This table lists the volume per atom, formation energy and density of 18 crystals that contain silicon. We calculate all values with PBE in VASP.

```
crystal	structure	volume per atom (Å³)	formation energy (eV/atom)	density (g/cm³)
SiSn	P3m1	27.817	0.1950	4.38
ZnW6SiTe6	P-6	23.965	0.1880	9.71
Si2Ge3Pb	Cm	25.228	0.1720	5.28
Si5GeSn2	Cm	24.276	0.1282	3.85
SiGe2Sn	P3m1	25.826	0.0887	4.69
CoSi2	I4/mmm	12.023	-0.1156	5.30
Ir6Si2Ge	P-6	14.585	-0.2129	16.22
W2MoSi5Ge	P1	13.898	-0.2502	8.98
Pt2Ir2SiGe	P3m1	15.651	-0.3140	15.48
NbCrWSi6	I4mm	13.485	-0.3675	6.80
Ta2CrSi6	C222	13.869	-0.3766	7.75
FeCoSi	P-3m1	10.935	-0.4035	7.23
Co2Ni2RuSi10	Imm2	13.451	-0.4098	5.08
HfTiSi2Ge2	F222	16.166	-0.4414	7.32
Ti2V2SiGe	P4mm	14.856	-0.6217	5.56
HfZn4Si2GeN8	P1	11.633	-0.6361	6.07
Ti2Pt2SiGe	Pmn2_1	15.443	-0.8974	10.51
SiGe2PbO8	Pmmm	10.632	-1.4520	6.62
```

Crystals with a higher formation energy mostly have a larger volume per atom as well. The tendency does not hold for CoSi2 and HfTiSi2Ge2. Although CoSi2 has a higher formation energy (-0.1156 eV/atom, against -0.4414 eV/atom for HfTiSi2Ge2), its volume per atom of 12.023 Å³ is smaller than the 16.166 Å³ of HfTiSi2Ge2.

One more exception comes from NbCrWSi6 and Ti2Pt2SiGe. Although NbCrWSi6 has the higher formation energy, -0.3675 eV/atom compared with -0.8974 eV/atom, its volume per atom of 13.485 Å³ is smaller than the 15.443 Å³ of Ti2Pt2SiGe. Averaged over the 3 crystals that contain tin, the formation energy comes to 0.1373 eV/atom. The other crystals give a mean of -0.4092 eV/atom.